# Data set of crystals that contain selenium: volume per atom, density and formation energy

The volume per atom, density and formation energy listed here for 15 crystals that contain selenium are calculated values. We obtained them with PBEsol in Quantum ESPRESSO. No calculation went into the mean atomic mass. It is derived from the formula of each crystal. Whether all of these crystals can be made is not something these calculations show. A few of them exist only on paper.

```
crystal             volume per atom (Å³)  mean atomic mass (u)  density (g/cm³)  formation energy (eV/atom)
CaMgSc4Se8 (F-43m)                 25.51                  62.6            4.073                     −1.6348
YHSe (P-6m2)                       15.99                  56.3            5.847                     −1.5346
Cs2H2SeSO8 (Pc)                    16.90                  36.2            3.557                     −1.4457
Ba2Hf7Se16 (R-3)                   25.41                 111.5            7.288                     −1.3769
Ca4Sb2Se (P-6m2)                   33.83                  69.0            3.385                     −1.1664
MgCdSeS (Pmm2)                     25.33                  61.9            4.061                     −0.9464
KTlSeO (Pmm2)                      27.03                  84.6            5.199                     −0.7102
ZnGa2Se4 (Ama2)                    23.52                  74.4            5.251                     −0.5977
Pb4SeS3 (I4/mmm)                   26.34                 125.5            7.913                     −0.5516
VSe (NiAs type)                    16.62                  65.0            6.492                     −0.5044
Pb3Te2Se (P-6m2)                   31.89                 159.3            8.295                     −0.3737
AlAuSe2 (R3m)                      24.81                  95.5            6.390                     −0.3205
Zn6Te5Se (P-3m1)                   21.86                  92.4            7.022                     −0.1923
Hg5SeS4 (I-4m2)                    26.13                 121.0            7.691                     −0.1795
AuSe (C2/m)                        22.00                 138.0           10.416                     −0.0472
```

As a rule, the mean atomic mass is higher where the formation energy is higher. This is a tendency, not a strict law. VSe and Ba2Hf7Se16 are an example where the tendency fails: the formation energy of VSe is higher (−0.5044 eV/atom against −1.3769 eV/atom), and still its mean atomic mass, 65.0 u, is lower than the 111.5 u found for Ba2Hf7Se16. Compare Zn6Te5Se with Pb4SeS3 as well: Zn6Te5Se has the higher formation energy of the two, −0.1923 eV/atom against −0.5516 eV/atom, and still its mean atomic mass, 92.4 u, is lower than the 125.5 u found for Pb4SeS3.